For this exercise I calculated the mean nearest-neighbour distance and maximum atomic spin moment of 12 films with (100) faces with PBEsol, running VASP, and collected the results in the table below.

| crystal | crystal structure | film | mean nearest-neighbour distance (Å) | max. spin moment of an atom (μB) |
|---|---|---|---|---|
| LiCoPO4(100) | I-4 | 4.8 Å | 1.644 | 2.527 |
| Co2C(100) | Pnnm | 8.6 Å | 1.860 | 0.860 |
| NbVO4(100) | I-4m2 | 7.7 Å | 1.899 | 1.726 |
| MnCoAs(100) | Pmm2 | 8.8 Å | 2.341 | 3.421 |
| Ni2Cu3(100) | C2/m | 3.6 Å | 2.378 | 0.480 |
| CoCu(100) | C2/m | 10.1 Å | 2.395 | 1.648 |
| Mn2As(100) | – | 7 Å, Mn at the surface | 2.414 | 2.991 |
| CoNiPt(100) | P4/nmm | 5.3 Å | 2.422 | 1.867 |
| Ni3Pd(100) | Pmmn | 4.1 Å | 2.437 | 0.747 |
| AlCoRu(100) | I4mm | 7.1 Å | 2.443 | 1.417 |
| InCo2Sb(100) | P2_1 | 9.9 Å | 2.502 | 1.079 |
| NaFe2Sb2(100) | I4/mmm | 6.9 Å | 2.606 | 2.480 |

Sorting the table by mean nearest-neighbour distance does not bring the maximum atomic spin moment values into any recognizable order. Of all entries, MnCoAs(100) has the largest maximum atomic spin moment, at 3.421 μB, and Ni2Cu3(100) the smallest, at 0.480 μB.